# Sheets that contain sulfur: minimum direct gap and layer spacing

The table below gathers 11 sheets that contain sulfur and gives their minimum direct gap and layer spacing, all calculated with rev-vdW-DF2 in VASP.

```
crystal                   form  minimum direct gap (eV)  layer spacing (Å)
Ge2BiSbS5             2 layers                      0.6             15.551
Bi2S2O                2 layers                      0.7             13.986
ZrSn2Se3S3            2 layers                      0.5              6.087
W3TeSe2S3             2 layers                      0.7              6.571
Pt4Se7S               2 layers                      0.5              5.157
ZrPtSe2S2             2 layers                      0.8              5.922
Sn2Se3S               3 layers                      0.7              6.050
SnS2                  5 layers                      1.6              5.853
GaInS2      parallel, S over S                      1.6              8.635
ZnSnSeS               2 layers                      1.5              7.960
GeS                   5 layers                      1.3              5.274
```

Close as ZrPtSe2S2 and SnS2 are in layer spacing (5.922 Å and 5.853 Å), they stand well apart in minimum direct gap: 0.8 eV for ZrPtSe2S2, 1.6 eV for SnS2. Comparing the layer spacing with the minimum direct gap reveals no obvious pattern among these crystals.